Each row gives bulk modulus, minimum optical phonon frequency, shear modulus and maximum zone-centre phonon frequency without LO shift for one of 13 crystals of space group C2/m that contain silver. The values come from PET-OMat-S calculations in UPET.

| crystal | bulk modulus (GPa) | min. optical phonon at Γ (cm⁻¹) | shear modulus (GPa) | max. phonon at Γ, no LO shift (cm⁻¹) |
|---|---|---|---|---|
| In2Ag3Bi2 | 50 | 24 | 9 | 139.59 |
| In2Ag3Sn2 | 47 | 20 | 16 | 142.17 |
| AgHgPd2 | 116 | 84 | 34 | 183.10 |
| Ag3W5 | 205 | 31 | 41 | 205.37 |
| In2NiAg | 76 | 31 | 27 | 206.31 |
| CuAgPd2 | 137 | 89 | 46 | 212.21 |
| Ni3Ag2Sn2 | 86 | 47 | 19 | 230.79 |
| Ag2SnPbS4 | 59 | 57 | 17 | 243.33 |
| Al2CuAg2 | 95 | 76 | 23 | 269.15 |
| AgMo7 | 225 | 78 | 85 | 269.79 |
| LiMgAgTe2 | 29 | -39 | 11 | 281.48 |
| Al5Cu3Ag2 | 95 | 59 | 39 | 329.89 |
| LiNiAgTe2 | 40 | -143 | 11 | 446.44 |

For CuAgPd2 the minimum optical phonon frequency is 89 cm⁻¹, the highest value here. For LiNiAgTe2 it is -143 cm⁻¹, the lowest value. In most cases, the crystal with the higher bulk modulus also has the higher minimum optical phonon frequency. The tendency does not hold for Ag3W5 and Al2CuAg2. Here Ag3W5 has the higher bulk modulus, 205 GPa against 95 GPa, but a lower minimum optical phonon frequency, 31 cm⁻¹ against 76 cm⁻¹. The 3 crystals that contain nickel have a mean minimum optical phonon frequency of -22 cm⁻¹. The others have a mean of 48 cm⁻¹.

Negative values in the table stand for imaginary phonon frequencies. An imaginary frequency means that the structure is not stable in this form.